**Computed formation energy and volume per atom of crystals that contain magnesium**

The table lists the formation energy and volume per atom of 11 crystals that contain magnesium, calculated with PET-OMAD-S in UPET 0.3.1.

| crystal | formation energy (eV/atom) | volume per atom (Å³) |
|---|---|---|
| Ca2Mg4Te3S3 (C2/m) | −1.3262 | 23.5 |
| Ba2Mg4BiAs3 (Cm) | −0.8428 | 28.2 |
| Mg4Ag4Sb3As (P-43m) | −0.2353 | 21.9 |
| MgSnSeS (R3m) | −0.8640 | 22.1 |
| MgZn3SeS3 (P3m1) | −0.9224 | 20.8 |
| Mg2AsI (R3m) | −0.6271 | 31.2 |
| MgZn2 (cubic Laves) | −0.1394 | 15.9 |
| Mg14SiGeN12 (I222) | −0.8034 | 11.6 |
| CaMg2BiN (P4/mmm) | −0.7515 | 18.9 |
| Mg4AgAu3 (Im-3m) | −0.5112 | 17.3 |
| Mg3Sb2 (Pn-3m) | −0.2523 | 28.7 |

No systematic trend connects the volume per atom with the formation energy in the table.